Below are 9 crystals that contain manganese with their maximum atomic spin moment and band gap. I computed every value in VASP at the HSE06 level. The geometries were relaxed with PBE in a separate step before I ran these calculations.

```
crystal       structure  max. spin moment of an atom (μB)  band gap (eV)
MgMn3F8            Immm                             4.654           4.93
LiMnF3             Pccn                             4.649           4.90
LiMnAsO4           Pnma                             4.614           2.96
HfMnO3              R-3                             4.585           4.83
Mn2Cd4Te3Se3         Pm                             4.510           1.27
MnSe          NiAs type                             4.401           1.85
ScMn2BiO6            R3                             4.329           0.66
LiScMn2O4          Pmmm                             3.430           0.00
BaSrMnSnO6         P3m1                             3.038           3.87
```

Crystals with a larger band gap mostly have a larger maximum atomic spin moment as well. Compare BaSrMnSnO6 with Mn2Cd4Te3Se3. With 3.87 eV against 1.27 eV, BaSrMnSnO6 has a larger band gap, yet its maximum atomic spin moment of 3.038 μB is smaller than the 4.510 μB of Mn2Cd4Te3Se3. The maximum atomic spin moment ranges from 3.038 μB for BaSrMnSnO6 up to 4.654 μB for MgMn3F8. For the 5 crystals that contain oxygen, the maximum atomic spin moment averages 3.999 μB, against 4.553 μB for the remaining ones.